The following table gives maximum shift of a host atom and outward shift of the neighbours for 11 point defects in crystals that contain scandium. The values were obtained with PET-OMat-S, as implemented in UPET.

| crystal | crystal structure | defect | max. shift of a host atom (Å) | mean outward shift of neighbours (Å) |
|---|---|---|---|---|
| ScAl2P3 | P-6m2 | Al-on-Sc antisite, cell of 24 atoms | 0.0 | -0.035 |
| Sc3InN4 | Pm-3m | In-on-Sc antisite, cell of 32 atoms | 0.1 | 0.053 |
| ScPtSb | half-Heusler | Sc-on-Sb antisite, cell of 24 atoms | 0.1 | -0.081 |
| Sc6InN7 | R-3m | N vacancy (site 3 of 4), cell of 41 atoms | 0.1 | 0.101 |
| YScGaInN4 | P2/m | Y vacancy, cell of 31 atoms | 0.3 | 0.108 |
| Sc2Te2Se | – | Se vacancy, sheet, cell of 34 atoms | 0.3 | 0.346 |
| Sc3AlN4 | R-3m | Sc vacancy (site 1 of 2), cell of 31 atoms | 0.1 | 0.102 |
| Sc5Al3N8 | C2/m | Al vacancy (site 2 of 2), cell of 31 atoms | 0.2 | 0.154 |
| YScN2 | P4/mmm | Sc-on-Y antisite, cell of 32 atoms | 0.1 | -0.058 |
| Sc3GaC | Pm-3m | Ga vacancy, cell of 34 atoms | 0.1 | 0.044 |
| Y3ScAl4In4N12 | P3m1 | Y-on-In antisite (site 1 of 2), cell of 24 atoms | 0.1 | 0.027 |

- Among these crystals, the outward shift of the neighbours is largest for the Se vacancy in Sc2Te2Se, at 0.346 Å, and smallest for the Sc-on-Sb antisite in ScPtSb, at -0.081 Å.
- The outward shift of the neighbours and the maximum shift of a host atom tend to rise together: a larger outward shift of the neighbours usually comes with a larger maximum shift of a host atom.
- The Al-on-Sc antisite in ScAl2P3 and the Sc-on-Sb antisite in ScPtSb run against this tendency. The outward shift of the neighbours is -0.035 Å for the Al-on-Sc antisite in ScAl2P3 and -0.081 Å for the Sc-on-Sb antisite in ScPtSb, but the maximum shift of a host atom of the Al-on-Sc antisite in ScAl2P3, 0.0 Å, is smaller than that of the Sc-on-Sb antisite in ScPtSb, 0.1 Å.